Crystals that contain titanium: minimum direct gap and effective hole mass

The table below lists the minimum direct gap and effective hole mass of 6 crystals that contain titanium, calculated with optB88-vdW in SIESTA. The structures themselves were relaxed with r2SCAN, not with the method used for the values. The mean atomic mass is not a calculated result. It follows directly from the formula.

| crystal | structure | minimum direct gap (eV) | hole mass (mₑ) | mean atomic mass (u) |
|---|---|---|---|---|
| TiWO5 | Pm | 1.56 | 1.90 | 45 |
| HfTi3O8 | P-42m | 2.55 | 1.57 | 38 |
| SrTiAl2O6 | R32 | 1.95 | 1.32 | 29 |
| Ba3ZrTi2O9 | P4/mmm | 1.98 | 1.26 | 50 |
| Ba2ZrTiO6 | P4/mmm | 2.04 | 1.24 | 51 |
| MgTi2O5 | Cmcm | 2.88 | 1.07 | 25 |

Start with the extremes: the effective hole mass is largest for TiWO5, at 1.90 mₑ, and smallest for MgTi2O5, at 1.07 mₑ. As a rule, the larger the effective hole mass, the smaller the minimum direct gap, though not without exceptions. An exception is HfTi3O8: its effective hole mass is larger than that of Ba3ZrTi2O9 (1.57 mₑ against 1.26 mₑ), yet its minimum direct gap is larger (2.55 eV against 1.98 eV).